**Films that contain palladium: density of states near the Fermi level, mean nearest-neighbour distance and surface energy**

Here are 6 films that contain palladium with their density of states near the Fermi level, mean nearest-neighbour distance and surface energy. These values come from rev-vdW-DF2 calculations run in CP2K 2026.2.

```
crystal,crystal structure,film,DOS within 0.2 eV of the Fermi level (states/eV per atom),mean nearest-neighbour distance (Å),surface energy (J/m²)
PdSn(001),Pnma,12.6 Å,0.49,2.72,1.094
PdPtSi2(100),Pmn2_1,5.3 Å,0.44,2.41,1.654
HfPdBi(110),I4mm,11.9 Å,0.67,2.83,1.203
PdTeSe(11-20),P3m1,5.9 Å,0.34,2.56,0.772
BaPdAs(11-20),P-6m2,8.6 Å,0.83,2.77,0.908
PdTe(10-10),NiAs type,3.6 Å,0.64,2.77,0.567
```

The largest mean nearest-neighbour distance in the table belongs to HfPdBi(110) (2.83 Å). The smallest belongs to PdPtSi2(100) (2.41 Å). As a rough rule, crystals with a larger mean nearest-neighbour distance here also tend to have a higher density of states near the Fermi level, though not in every case. For HfPdBi(110) and BaPdAs(11-20), the mean nearest-neighbour distance is 2.83 Å and 2.77 Å, and the density of states near the Fermi level is 0.67 states/eV per atom and 0.83 states/eV per atom. Here the crystal with the larger mean nearest-neighbour distance has the lower density of states near the Fermi level, against the tendency.